# Crystals of space group I-42m that contain sulfur: shear modulus, elastic constant C44, band gap and elastic constant C33

We calculated the shear modulus, elastic constant C44, band gap and elastic constant C33 of 6 crystals of space group I-42m that contain sulfur with PBEsol, using SIESTA. The table collects the results.

\begin{tabular}{lrrrr}
\hline
crystal & shear modulus (GPa) & C44 (GPa) & band gap (eV) & C33 (GPa) \\
\hline
GaCu2BS4 & 44.81 & 58.6 & 0.72 & 144.0 \\
GaTlCu2S4 & 25.60 & 35.0 & 0.00 & 92.2 \\
InCd2CuS4 & 21.89 & 31.4 & 0.42 & 89.1 \\
ScGaCu2S4 & 14.15 & 16.8 & 1.07 & 90.5 \\
SrLi2GeS4 & 24.89 & 24.5 & 1.87 & 60.4 \\
CdAg2SiS4 & 16.11 & 20.2 & 1.11 & 85.2 \\
\hline
\end{tabular}

Crystals with a higher elastic constant C33 mostly have a smaller band gap. Compare GaCu2BS4 and GaTlCu2S4. The elastic constant C33 of GaCu2BS4 is higher, 144.0 GPa against 92.2 GPa, but its band gap is larger: 0.72 eV against 0.00 eV. GaTlCu2S4 (elastic constant C33 92.2 GPa) and ScGaCu2S4 (elastic constant C33 90.5 GPa) are nearly level in elastic constant C33. In band gap they differ clearly, 0.00 eV against 1.07 eV.